# Chromium-doped crystals: change in volume per atom, distance to the site's neighbours and gap between filled and empty levels

Calculations with PBEsol in GPAW give the change in volume per atom, distance to the site's neighbours and gap between filled and empty levels of the 6 chromium-doped crystals shown in the table.

| crystal | crystal structure | defect | change in volume (%) | mean distance to neighbours (Å) | gap between filled and empty levels (eV) |
|---|---|---|---|---|---|
| HfSnS4 | Imma | Cr-doped, cell of 24 atoms | -3.8 | 2.385 | 0.000 |
| Cu2ZnSnS4 | I-4 | Cr-doped, cell of 32 atoms | -2.4 | 2.226 | 0.314 |
| WMoO6 | P4mm | Cr-doped, cell of 32 atoms | -1.4 | 1.764 | 0.016 |
| RbMnF3 | cubic perovskite | Cr-doped, cell of 40 atoms | -0.1 | 2.085 | 0.113 |
| Cs2PtH6 | Fm-3m | Cr-doped, cell of 36 atoms | -0.1 | 1.697 | 0.000 |
| CsKMnH6 | F-43m | Cr-doped, cell of 36 atoms | 0.1 | 1.696 | 0.000 |

The change in volume per atom ranges from -3.8 % for Cr-doped HfSnS4 to 0.1 % for Cr-doped CsKMnH6. Distance to the site's neighbours and change in volume per atom tend to move in opposite directions, a larger distance to the site's neighbours mostly going with a smaller change in volume per atom. Although the distance to the site's neighbours of Cr-doped RbMnF3 is larger than that of Cr-doped WMoO6 (2.085 Å against 1.764 Å), its change in volume per atom is larger (-0.1 % against -1.4 %).